Minimum direct gap and formation energy of crystals of space group Pm that contain oxygen from calculation

The table below lists 6 crystals of space group Pm that contain oxygen together with their minimum direct gap and formation energy, all of which were calculated with PBEsol in the unnamed code.

| crystal | minimum direct gap (eV) | formation energy (eV/atom) |
|---|---|---|
| ZrHf2TiO8 | 3.05 | -3.394 |
| BaCaHf2O6 | 3.72 | -3.357 |
| BaCaZr2O6 | 3.43 | -3.310 |
| BaCaTi2O6 | 2.31 | -3.200 |
| Zn3CdSn2O8 | 0.71 | -1.475 |
| La2LuScO6 | 3.54 | -3.480 |

If we order the crystals by minimum direct gap, we see that those with a larger minimum direct gap mostly have a lower formation energy, though not in every case. A counterexample is provided by BaCaHf2O6, whose minimum direct gap of 3.72 eV is larger than the 3.05 eV of ZrHf2TiO8, while its formation energy (-3.357 eV/atom) is nevertheless higher than the -3.394 eV/atom of ZrHf2TiO8. The two ends of the table in minimum direct gap are BaCaHf2O6, with 3.72 eV, and Zn3CdSn2O8, with 0.71 eV, the former having the largest minimum direct gap and the latter the smallest minimum direct gap.